The table below lists longitudinal speed of sound, bulk modulus and maximum zone-centre phonon frequency without LO shift for 8 crystals of space group I-4m2 that contain oxygen, calculated with PET-OMat-S in UPET 0.3.1.

```
crystal    longitudinal speed of sound (km/s)  bulk modulus (GPa)  max. phonon at Γ, no LO shift (cm⁻¹)
Li2FeCuO4                                7.23              130.90                                   541
Li2NiCuO4                                6.83              120.93                                   552
Hf2SiSnO8                                5.73              197.02                                   916
Mg4CdO5                                  6.70              108.82                                   626
ErSbO4                                   5.65              141.06                                   665
Si2BiSbO8                                6.12              137.56                                   961
CdNi4HgO8                                5.03              121.38                                   614
VSi2BiO8                                 6.90              156.36                                  1014
```

In general, the maximum zone-centre phonon frequency without LO shift is higher where the bulk modulus is higher. Against the tendency, Li2FeCuO4 shows a higher bulk modulus than Mg4CdO5 (130.90 GPa against 108.82 GPa) together with a lower maximum zone-centre phonon frequency without LO shift (541 cm⁻¹ against 626 cm⁻¹). Among these crystals the maximum zone-centre phonon frequency without LO shift is highest for VSi2BiO8 (1014 cm⁻¹) and lowest for Li2FeCuO4 (541 cm⁻¹). For the 3 entries that contain silicon, the mean maximum zone-centre phonon frequency without LO shift comes to 964 cm⁻¹. The rest of the table averages 600 cm⁻¹.